Transverse speed of sound and elastic constant C33 for a set of crystals that contain oxygen

The table below lists the transverse speed of sound and elastic constant C33 of 16 crystals that contain oxygen, calculated with SevenNet-l3i5 in SevenNet.

```
crystal,structure,transverse speed of sound (km/s),C33 (GPa)
CaTaNO2,P4mm,2.6,78
MgZnCd2O4,P3m1,2.3,177
LuAlGa2O6,R3,3.3,262
MgScGaO4,R3m,3.9,228
TlCu3O2,R-3m,1.0,75
AlAsO4,P3_221,2.8,80
Ba3HfO5,I4/mcm,2.1,107
Mg4SiGeO8,P3m1,4.1,315
Mg3ScGaO6,R3m,4.0,218
ThSO,P4/nmm,2.5,178
LuTaSi2O8,I-4m2,3.8,474
Sc3GaO6,R-3,4.1,198
CdCuO2,P4/mmm,2.5,184
ZrHfCO,P3m1,2.6,341
TiO2,rutile,4.9,456
LaYAl2O6,P-3m1,3.3,258
```

A higher elastic constant C33 mostly goes together with a higher transverse speed of sound in this table. Exceptions exist, such as ZrHfCO compared with Sc3GaO6. The elastic constant C33 of ZrHfCO (341 GPa) is higher than that of Sc3GaO6 (198 GPa), but its transverse speed of sound (2.6 km/s) is lower than 4.1 km/s.